# How sheets that contain hydrogen compare: minimum direct gap and ionisation energy

GPAW 26.7.0 was used to compute the minimum direct gap and ionisation energy of 6 sheets that contain hydrogen with LDA. The table collects the results. A separate method, r2SCAN+D3(BJ), was used earlier to relax the crystal structures.

| crystal | form | minimum direct gap (eV) | ionisation energy (eV) |
|---|---|---|---|
| ZnCdH4O4 | single layer | 2.195 | 4.3 |
| SiH | 3 layers | 2.225 | 5.1 |
| MgH2O2 | single layer | 3.317 | 4.6 |
| SnH4N2F2 | 2 layers | 3.400 | 6.1 |
| CaH2O2 | single layer | 4.545 | 5.2 |
| AlHO2 | 2 layers | 5.046 | 5.8 |

SnH4N2F2 has the highest ionisation energy in the table, at 6.1 eV. ZnCdH4O4 has the lowest, at 4.3 eV. Crystals with a larger minimum direct gap mostly have a higher ionisation energy as well. The rule is not strict, though. MgH2O2 and SiH go against the trend. The minimum direct gap is 3.317 eV for MgH2O2 and 2.225 eV for SiH. But the ionisation energy is 4.6 eV for MgH2O2 and 5.1 eV for SiH, so it is lower for MgH2O2.